# Mercury-doped crystals that contain sulfur: gap between filled and empty levels, change in volume per atom and distance to the site's neighbours

I run r2SCAN calculations in the unnamed code for 11 mercury-doped crystals that contain sulfur, and the table shows the resulting gap between filled and empty levels, change in volume per atom and distance to the site's neighbours.

```
crystal      crystal structure                                                              defect  gap between filled and empty levels (eV)  change in volume (%)  mean distance to neighbours (Å)
Ga4CdBi4S                   Cm                                          Hg-doped, cell of 30 atoms                                       0.0                   0.8                             2.83
ScTlS2                P6_3/mmc  Hg-doped, +1% biaxial strain in the (0001) plane, cell of 32 atoms                                       0.0                  -0.5                             2.70
GaCdSbS                    R3m                                          Hg-doped, cell of 28 atoms                                       0.0                   1.2                             2.70
Na2H6SeSO10                 P1                                          Hg-doped, cell of 40 atoms                                       0.6                   4.7                             2.67
AlAgS2                    P3m1                                          Hg-doped, cell of 36 atoms                                       0.0                   2.2                             2.66
Mg2ZnSe2S               Cmc2_1                                          Hg-doped, cell of 48 atoms                                       2.9                   1.1                             2.60
CdS                   wurtzite                                          Hg-doped, cell of 36 atoms                                       1.5                   0.2                             2.57
AuPS4                      I-4                                          Hg-doped, cell of 24 atoms                                       0.0                   3.0                             2.57
MgS                     P6_3mc                                          Hg-doped, cell of 48 atoms                                       3.3                   0.6                             2.56
MgZn2CdS4                 P3m1                                          Hg-doped, cell of 32 atoms                                       2.0                   0.1                             2.52
ZnS                     P6_3mc                                          Hg-doped, cell of 48 atoms                                       2.4                   1.2                             2.51
```

I see a tendency for the gap between filled and empty levels to be smaller in crystals whose distance to the site's neighbours is larger. Compare Hg-doped Na2H6SeSO10 with Hg-doped AuPS4. The distance to the site's neighbours is 2.67 Å for Hg-doped Na2H6SeSO10 and 2.57 Å for Hg-doped AuPS4. The gap between filled and empty levels is 0.6 eV and 0.0 eV. So Hg-doped Na2H6SeSO10 has the larger distance to the site's neighbours and yet the larger gap between filled and empty levels.

Hg-doped Mg2ZnSe2S and Hg-doped MgZn2CdS4 break the trend too: Hg-doped Mg2ZnSe2S has the larger distance to the site's neighbours (2.60 Å against 2.52 Å), yet its gap between filled and empty levels of 2.9 eV is larger than the 2.0 eV of Hg-doped MgZn2CdS4. The distance to the site's neighbours hardly separates Hg-doped AuPS4 (2.57 Å) from Hg-doped MgS (2.56 Å), while the gap between filled and empty levels does: 0.0 eV for Hg-doped AuPS4, 3.3 eV for Hg-doped MgS.